**A look at phonon-limited resistivity at 300 K and c-axis Drude plasma energy in crystals that contain copper**

Here 18 crystals that contain copper are set side by side by their phonon-limited resistivity at 300 K and c-axis Drude plasma energy. Every value was computed with r2SCAN using the unnamed plane-wave code.

```
crystal    structure  resistivity from phonons at 300 K (μΩ cm)  c-axis Drude plasma energy (eV)
HfCu2Si2      I4/mmm                                      26.54                              2.8
Al3NiCuRu       P3m1                                      17.24                              5.4
CuRh2         I4/mmm                                      14.38                              6.3
CuAgSn          R-3m                                      10.41                              4.5
Cu2Rh      CdI2 type                                       9.83                              6.3
Cu2Ir      CdI2 type                                       9.78                              6.1
Ga2Cu3Ag        P3m1                                       8.21                              7.9
In2Cu2Au        P3m1                                       8.16                              5.7
AlCu         WC type                                       7.11                              6.2
Cu2Sn         P4/nmm                                       6.35                              7.6
Al3NiCu2       P-3m1                                       6.26                              6.4
NiCu2Pt       P4/mmm                                       6.00                              5.3
Cu3Sn         I4/mmm                                       5.69                              7.6
AlCu2Ag         P4mm                                       5.42                              8.1
CuAg         WC type                                       3.94                              8.7
ZnCu       NiAs type                                       3.88                              9.4
AlCu5          P-62m                                       3.56                              8.8
Cu3Pt         I4/mmm                                       2.77                              6.9
```

Of all the crystals listed, HfCu2Si2 has the highest phonon-limited resistivity at 300 K, namely 26.54 μΩ cm, and Cu3Pt the lowest, namely 2.77 μΩ cm. The c-axis Drude plasma energy and the phonon-limited resistivity at 300 K tend to pull in opposite directions: where the c-axis Drude plasma energy is higher, the phonon-limited resistivity at 300 K is usually lower.

The trend does not always hold. CuRh2 has a higher c-axis Drude plasma energy than NiCu2Pt (6.3 eV against 5.3 eV), yet its phonon-limited resistivity at 300 K is higher: 14.38 μΩ cm compared with 6.00 μΩ cm. Al3NiCuRu and NiCu2Pt are almost identical in c-axis Drude plasma energy, at 5.4 eV and 5.3 eV, yet their phonon-limited resistivity at 300 K differs clearly: 17.24 μΩ cm against 6.00 μΩ cm.